## Films that contain chlorine and their calculated mean nearest-neighbour distance and minimum direct gap

The table below lists the mean nearest-neighbour distance and minimum direct gap of 15 films that contain chlorine, all calculated with PBEsol in VASP.

| crystal | crystal structure | film | mean nearest-neighbour distance (Å) | minimum direct gap (eV) |
|---|---|---|---|---|
| NaClO4(001) | Cmcm | 7.1 Å | 1.605 | 5.981 |
| Cs2BrClO6(010) | Cm | 6.4 Å | 1.882 | 4.421 |
| Li3AgPCl(11-20) | R3m | 3.5 Å | 2.349 | 1.542 |
| Ag5Br2Cl3(100) | Immm | 3.9 Å | 2.425 | 2.351 |
| LiAgCl2(10-10) | R-3m | 4.3 Å | 2.431 | 1.478 |
| Cd2PCl(11-20) | P3m1 | 6.4 Å | 2.482 | 1.165 |
| AgCl(10-10) | wurtzite | 10.9 Å | 2.487 | 1.504 |
| CdBiS2Cl(001) | Pnma | 6.3 Å | 2.599 | 1.054 |
| Ag2BrCl(11-20) | R-3m | 5.9 Å | 2.702 | 0.668 |
| Cs2SnBrCl5(100) | I4mm | 7.4 Å | 2.704 | 2.608 |
| NaAgCl2(001) | – | 11 Å, Na at the surface | 2.720 | 3.109 |
| NaCl(001) | rock salt | 5.6 Å | 2.761 | 5.088 |
| LaCl3(0001) | P6_3/m | 6.5 Å | 2.772 | 3.778 |
| RbKCl2(110) | – | 9 Å, Rb at the surface | 3.092 | 4.402 |
| RbCl(001) | rock salt | 16.4 Å | 3.252 | 4.795 |

No evident connection between the mean nearest-neighbour distance and the minimum direct gap emerges from these data. The mean nearest-neighbour distance is largest for RbCl(001), at 3.252 Å, and smallest for NaClO4(001), at 1.605 Å. Ag2BrCl(11-20) and NaAgCl2(001) nearly match in mean nearest-neighbour distance, at 2.702 Å and 2.720 Å, but not in minimum direct gap, where they give 0.668 eV and 3.109 eV.